### Calculated maximum gap near the Fermi level and change in volume per atom of selenium-doped crystals

The table below lists the calculated maximum gap near the Fermi level and change in volume per atom of 14 selenium-doped crystals. All values were obtained with r2SCAN+rVV10 in the unnamed plane-wave code.

| crystal | crystal structure | defect | max. gap near the Fermi level (eV) | change in volume (%) |
|---|---|---|---|---|
| Mg2C | antifluorite | Se-doped, cell of 48 atoms | 0.832 | 2.424 |
| Ga4GeO8 | C2/m | Se-doped, cell of 39 atoms | 2.569 | 2.000 |
| TlI | Cmcm | Se-doped, cell of 24 atoms | 1.981 | −2.658 |
| GeS | Pnma | Se-doped, cell of 32 atoms | 1.260 | 0.847 |
| RuS2 | Pa-3 | Se-doped, cell of 48 atoms | 0.808 | 0.603 |
| SiC | P6_3mc | Se-doped, cell of 48 atoms | 0.718 | 1.467 |
| SiN2 | Pa-3 | Se-doped, cell of 48 atoms | 2.504 | 2.627 |
| GeSb2Te4 | R3m | Se-doped, cell of 28 atoms | 0.248 | 1.620 |
| Sc2AlN3 | P4/mmm | Se-doped, cell of 48 atoms | 0.619 | 5.293 |
| SrBi2O4 | C2/m | Se-doped, cell of 28 atoms | 2.783 | 10.511 |
| BaLiP | P-62m | Se-doped, cell of 27 atoms | 1.041 | 0.204 |
| YVO4 | I4_1/a | Se-doped, cell of 24 atoms | 1.500 | 6.200 |
| SiS2 | CdI2 type | Se-doped, cell of 54 atoms | 1.571 | 0.558 |
| BiFeO3 | R3c | Se-doped, cell of 40 atoms | 1.293 | 3.377 |

Across these crystals, knowing the maximum gap near the Fermi level says little about the change in volume per atom. The maximum gap near the Fermi level ranges from 0.248 eV for Se-doped GeSb2Te4 up to 2.783 eV for Se-doped SrBi2O4. For the 4 crystals that contain oxygen, the mean maximum gap near the Fermi level comes to 2.036 eV, against 1.158 eV for all others.